Values of density and transverse speed of sound in crystals that contain germanium

The table lists the density and transverse speed of sound of 10 crystals that contain germanium, calculated with PET-OMat-S in UPET 0.3.1.

```
crystal              density (g/cm³)  transverse speed of sound (km/s)
Mg4Si3GeN8 (P1)                 3.41                              5.45
TiNbSi3Ge (C2)                  5.51                              4.39
Mg6SiGe2 (Immm)                 2.70                              3.90
Mo6SiGe (F4_132)                9.38                              3.53
SiGe5C2 (P-42m)                 5.05                              3.42
Ru4Si3Ge (Pm)                   8.34                              3.41
Ti2CoNiGe2 (Pmn2_1)             7.12                              3.21
ZrHfSiGe (P2_1/m)               8.51                              2.91
Co2Ni2SiGe (P-6m2)              8.26                              2.20
ZrPt7Si5Ge3 (Pm)               11.45                              1.87
```

In the table, Mg6SiGe2 has the lowest density, 2.70 g/cm³, and ZrPt7Si5Ge3 the highest, 11.45 g/cm³. Where the transverse speed of sound is higher, the density is usually lower. Compare Mo6SiGe and Ti2CoNiGe2: transverse speed of sound 3.53 km/s and 3.21 km/s, density 9.38 g/cm³ and 7.12 g/cm³. Despite the higher transverse speed of sound, Mo6SiGe has the higher density.